For each of 7 crystals of space group R-3, the following table gives the band gap and static permittivity as calculated with PBE in VASP.

```
crystal	band gap (eV)	static relative permittivity
Sc3GaO6	4.1	19
ZnSnCl6	1.7	24
BaTiB2O6	2.4	19
BaSnF6	5.5	5
AlGaF6	5.8	6
MgSiO3	5.8	10
La2WO6	3.0	19
```

Moving to entries with a higher static permittivity, one usually finds that the band gap is smaller. This does not hold for MgSiO3 compared with BaSnF6. With a higher static permittivity, 10 versus 5, MgSiO3 nonetheless has a larger band gap, 5.8 eV versus 5.5 eV.

In general, PBE yields band gaps smaller than the measured ones.